# Maximum atomic spin moment, mean nearest-neighbour distance, density and formation energy of crystals that contain cobalt, a worked exercise

The maximum atomic spin moment, mean nearest-neighbour distance, density and formation energy of 6 crystals that contain cobalt appear in the table that follows. They come from calculations with MS-B86bl, carried out in VASP 6.6.1.

```
crystal,max. spin moment of an atom (μB),mean nearest-neighbour distance (Å),density (g/cm³),formation energy (eV/atom)
ZrCo (CsCl type),1.395,2.774,7.585,-0.417
Co3Pt (Cu3Au type),1.992,2.585,12.643,-0.137
AlCoNiIr (Pmmm),1.634,2.546,11.381,-0.402
VCo (CsCl type),1.413,2.503,7.561,-0.225
MnCo (CsCl type),2.989,2.458,8.267,-0.163
CoSi (CsCl type),0.916,2.399,6.797,-0.444
```

At one end of the range of maximum atomic spin moments stands MnCo, with 2.989 μB. At the other end is CoSi, with 0.916 μB. The formation energy and the maximum atomic spin moment broadly rise together: the crystals with a higher formation energy are, for the most part, those with a larger maximum atomic spin moment. Compare Co3Pt with MnCo: Co3Pt has the higher formation energy, -0.137 eV/atom as against -0.163 eV/atom, and yet its maximum atomic spin moment (1.992 μB) is smaller than that of MnCo (2.989 μB).